Computed values of Poisson's ratio, longitudinal speed of sound, bulk modulus and estimated Vickers hardness for crystals of two elements

For 8 crystals of two elements, the Poisson's ratio, longitudinal speed of sound, bulk modulus and estimated Vickers hardness were calculated with PW91, using SIESTA 5.4.2, and the results are collected in the following table.

| crystal | structure | Poisson's ratio | longitudinal speed of sound (km/s) | bulk modulus (GPa) | estimated Vickers hardness (GPa) |
|---|---|---|---|---|---|
| InAs | zinc blende | 0.2842 | 3.964 | 49 | 4 |
| SiSn | wurtzite | 0.2327 | 4.917 | 56 | 5 |
| SiSn | P3m1 | 0.2281 | 4.960 | 56 | 6 |
| SiSn | zinc blende | 0.2307 | 5.055 | 59 | 6 |
| InP | zinc blende | 0.2773 | 4.723 | 59 | 5 |
| InP | wurtzite | 0.2811 | 4.746 | 61 | 5 |
| Si3Ge5 | P-43m | 0.2030 | 5.936 | 72 | 8 |
| InN | zinc blende | 0.3163 | 5.169 | 112 | 7 |

A tendency can be seen in the table: where the estimated Vickers hardness is higher, the longitudinal speed of sound is usually higher too. If one element is taken down its group as in InN 7 GPa, InP (zinc blende) 5 GPa, InAs 4 GPa, each step is accompanied by a fall in estimated Vickers hardness.